I've put the band gaps of 8 crystals that contain strontium into the table below. The figures come from WC calculations run in PySCF. The crystal structures themselves come from an earlier relaxation with PBE. Unlike the other values, the mean atomic mass does not depend on the calculations, only on the formula.

| crystal | structure | mean atomic mass (u) | band gap (eV) |
|---|---|---|---|
| SrCaScVO6 | I-4 | 31.96 | 1.488 |
| SrTiO3 | cubic perovskite | 36.70 | 1.728 |
| SrCaNbFeO6 | F-43m | 37.24 | 0.000 |
| SrLi2TaNbO7 | P4/mmm | 40.61 | 1.499 |
| BaSrTi2O6 | Fm-3m | 41.67 | 1.679 |
| Sr2TiSnO6 | Fm-3m | 43.78 | 3.008 |
| Ba2Sr2TeSe3 | P4/mmm | 101.80 | 1.990 |
| SrAuBi | P6_3/mmc | 164.52 | 0.000 |

SrTiO3 and SrCaNbFeO6 have almost the same mean atomic mass (36.70 u and 37.24 u), but their band gap differs clearly (1.728 eV against 0.000 eV). There is no obvious link between the mean atomic mass and the band gap here. Averaged over the 3 crystals that contain titanium, the band gap is 2.138 eV. For the others it is 0.995 eV.